# Table of calculated density of states near the Fermi level and Fermi velocity: crystals of the CsCl type

Using FLEUR MaX-R8.1 with revPBE, we calculated the density of states near the Fermi level and Fermi velocity of 14 crystals of the CsCl type. The table summarizes the values. Before these calculations, the structures were relaxed with PBEsol. The mean atomic mass column follows from the chemical formula and does not depend on the calculations.

| crystal | DOS within 0.2 eV of the Fermi level (states/eV per atom) | mean Fermi velocity (×10⁵ m/s) | mean atomic mass (u) |
|---|---|---|---|
| CoPd | 1.53 | 2.52 | 82.68 |
| TaRu | 1.48 | 3.50 | 141.01 |
| LaAg | 1.07 | 4.65 | 123.39 |
| LaZn | 1.01 | 4.39 | 102.14 |
| ScAg | 0.82 | 4.51 | 76.41 |
| AlRu | 0.78 | 5.63 | 64.03 |
| FeCo | 0.69 | 4.00 | 57.39 |
| AlNi | 0.42 | 6.95 | 42.84 |
| AlCo | 0.40 | 2.89 | 42.96 |
| LiPb | 0.34 | 14.03 | 107.07 |
| ZrRu | 0.31 | 7.00 | 96.15 |
| LiZn | 0.30 | 10.54 | 36.16 |
| AlRh | 0.26 | 5.29 | 64.95 |
| HfRu | 0.23 | 7.36 | 139.78 |

The Fermi velocity ranges from 2.52 ×10⁵ m/s for CoPd to 14.03 ×10⁵ m/s for LiPb. In most cases, a higher density of states near the Fermi level goes together with a lower Fermi velocity.

Compare LaAg and AlCo: the density of states near the Fermi level is higher for LaAg (1.07 states/eV per atom as opposed to 0.40 states/eV per atom), yet the Fermi velocity of LaAg is higher, at 4.65 ×10⁵ m/s against 2.89 ×10⁵ m/s. The 3 crystals that contain cobalt have a mean Fermi velocity of 3.14 ×10⁵ m/s. For the others, the mean is 6.71 ×10⁵ m/s.